The table lists the formation energy and mean nearest-neighbour distance of 13 crystals that contain tin, calculated with LDA in CP2K.

| crystal | structure | formation energy (eV/atom) | mean nearest-neighbour distance (Å) |
|---|---|---|---|
| Ga3Sn5 | R-3m | 0.1519 | 3.19 |
| In2Ag2Sn | Cm | 0.0634 | 2.90 |
| ZrSn3Te8 | R-3m | -0.2590 | 2.90 |
| Mg6ZnSnSe8 | C2/m | -0.9786 | 2.71 |
| ZnSnTe2 | P-6m2 | -0.1138 | 2.70 |
| SnSe2 | I4/mcm | -0.1746 | 2.63 |
| Si3Ge4Sn | P-43m | 0.0588 | 2.41 |
| Sn5C3 | P-43m | 1.0220 | 2.28 |
| Si2SnC | I-42d | 0.3185 | 2.09 |
| Ti2Si3Sn2C3 | R3m | 0.4562 | 2.07 |
| In4SiSnO10 | Amm2 | -1.9416 | 1.96 |
| ScInSiSnO7 | P1 | -2.5730 | 1.81 |
| CoSnH3 | Cmcm | 0.0594 | 1.48 |

Of all entries, Sn5C3 has the highest formation energy, at 1.0220 eV/atom, and ScInSiSnO7 the lowest formation energy, at -2.5730 eV/atom. Knowing the mean nearest-neighbour distance of a crystal here says little about its formation energy. For the 3 crystals that contain indium, the mean formation energy comes to -1.4837 eV/atom. The other crystals average 0.0541 eV/atom.